Here 6 films that contain sulfur are set out with their ionisation energy, minimum direct gap, electron affinity and surface energy. None of these figures is measured: each was computed with PBEsol in GPAW.

| crystal | crystal structure | film | ionisation energy (eV) | minimum direct gap (eV) | electron affinity (eV) | surface energy (J/m²) |
|---|---|---|---|---|---|---|
| SiS2(110) | I-42d | 9.7 Å | 6.71 | 2.397 | 4.32 | 0.697 |
| Zn2SO(010) | Cm | 15.6 Å | 6.12 | 1.726 | 4.39 | 0.528 |
| BaZrS3(11-20) | P3m1 | 4.5 Å | 5.42 | 2.581 | 2.84 | 0.262 |
| Mg2SnS3(010) | Immm | 5.5 Å | 4.88 | 2.387 | 2.88 | 0.210 |
| PtS2(001) | Pnnm | 3.7 Å | 4.80 | 1.558 | 4.00 | 0.123 |
| BaAg2S2(11-20) | P-3m1 | 6.5 Å | 3.94 | 1.143 | 2.80 | 0.483 |

The ionisation energy and the minimum direct gap broadly rise together: the crystals with a higher ionisation energy are, for the most part, those with a larger minimum direct gap. This does not hold for every pair. Although the ionisation energy of SiS2(110) (6.71 eV) is higher than that of BaZrS3(11-20) (5.42 eV), the minimum direct gap of SiS2(110) is smaller: 2.397 eV against 2.581 eV. Although Mg2SnS3(010) and PtS2(001) share practically the same ionisation energy (4.88 eV, 4.80 eV), their minimum direct gaps of 2.387 eV and 1.558 eV are clearly apart.